Computed elastic constant C12, Poisson's ratio and longitudinal speed of sound for crystals of three elements

Table 1 lists the elastic constant C12, Poisson's ratio and longitudinal speed of sound of 18 crystals of three elements. I calculated all values with optB88-vdW in VASP.

| crystal | structure | C12 (GPa) | Poisson's ratio | longitudinal speed of sound (km/s) |
|---|---|---|---|---|
| TaW2Mo | Heusler | 182.27 | 0.319 | 5.051 |
| Sr3PbO | Pm-3m | 23.32 | 0.182 | 4.040 |
| Pb2TeSe | R-3m | 22.86 | 0.259 | 3.191 |
| Pb3SeS2 | P-3m1 | 29.17 | 0.267 | 3.550 |
| ZrPtSi | half-Heusler | 123.05 | 0.328 | 5.095 |
| CuPd2Sn | P4/mmm | 114.94 | 0.366 | 4.341 |
| Ba3PbO | Pm-3m | 21.59 | 0.219 | 3.446 |
| Al4PN3 | P-43m | 114.60 | 0.257 | 9.565 |
| Sn2TeSe | R-3m | 22.16 | 0.245 | 3.718 |
| TiTaW2 | Heusler | 183.37 | 0.378 | 4.469 |
| B4PN3 | P-43m | 131.81 | 0.141 | 13.866 |
| Ca3PbO | Pm-3m | 28.91 | 0.174 | 4.878 |
| TaAlRu2 | Heusler | 150.75 | 0.275 | 6.001 |
| AuPd2Sn | P4/mmm | 96.53 | 0.419 | 3.651 |
| LiMgBi | half-Heusler | 20.48 | 0.225 | 3.494 |
| LiAlAg2 | Heusler | 64.51 | 0.311 | 4.238 |
| BaZrO3 | cubic perovskite | 81.85 | 0.243 | 6.861 |
| Mg2AuAs | Heusler | 40.93 | 0.324 | 3.937 |

The elastic constant C12 ranges from 20.48 GPa for LiMgBi to 183.37 GPa for TiTaW2. The elastic constant C12 and the longitudinal speed of sound broadly go together in this table. A higher elastic constant C12 usually comes with a higher longitudinal speed of sound. This does not hold for TiTaW2 and Al4PN3. Although TiTaW2 has the higher elastic constant C12 (183.37 GPa against 114.60 GPa), its longitudinal speed of sound (4.469 km/s) is lower than that of Al4PN3 (9.565 km/s). The series Ca3PbO 28.91 GPa, Sr3PbO 23.32 GPa, Ba3PbO 21.59 GPa differs only in one element, taken down a group, and the elastic constant C12 falls monotonically along it.